For 9 crystals of space group P6_3/mmc that contain silicon, formation energy, mean nearest-neighbour distance and density were computed using MACE-MPA-0 in MACE 0.3.16, and the results are collected below.

```
crystal  formation energy (eV/atom)  mean nearest-neighbour distance (Å)  density (g/cm³)
Li9Si4                        -0.25                                2.528              1.5
MnSi                           0.25                                2.298              4.1
AgSi3                          0.55                                2.661              4.9
Cr2AlSi                        0.02                                2.511              5.3
MnFeSi                        -0.35                                2.358              6.8
MnNiSi                        -0.46                                2.374              6.8
ScHfSi                        -0.47                                2.778              7.5
HfMnSi                        -0.48                                2.569              9.4
VPtSi                         -0.56                                2.507             11.1
```

Sorting by formation energy puts the crystals roughly, but not strictly, in order of falling density. Not every pair fits. AgSi3 has 0.55 eV/atom for the formation energy and Li9Si4 has -0.25 eV/atom, but the density of AgSi3 (4.9 g/cm³) is higher than that of Li9Si4 (1.5 g/cm³).